**Crystals of the Cu3Au type: lattice parameter a and elastic constant C12**

The table below lists the lattice parameter a and elastic constant C12 of 12 crystals of the Cu3Au type, calculated with PET-OMat-S in UPET.

```
crystal,a (Å),C12 (GPa)
CuPt3,3.8912,188
NiCu3,3.5812,138
FeAu3,4.0689,128
FeCu3,3.6320,120
AgAu3,4.1508,116
FeAg3,4.0596,96
Ti3Ag,4.0947,84
GdTl3,4.8160,36
Th3Na,5.0433,35
YAl3,4.2643,35
Mg3Sn,4.4804,32
InCd3,4.5931,30
```

A higher elastic constant C12 mostly goes with a smaller lattice parameter a in this table. An exception: GdTl3 has a higher elastic constant C12 than Mg3Sn (36 GPa and 32 GPa), but the lattice parameter a of GdTl3, 4.8160 Å, is larger than that of Mg3Sn, 4.4804 Å. The 3 crystals that contain copper have a mean elastic constant C12 of 149 GPa. The others have a mean of 66 GPa. The elastic constant C12 ranges from 30 GPa for InCd3 to 188 GPa for CuPt3. In the series FeCu3 120 GPa, FeAg3 96 GPa, FeAu3 128 GPa, one element moves down a group of the periodic table, but the elastic constant C12 does not change in one direction throughout.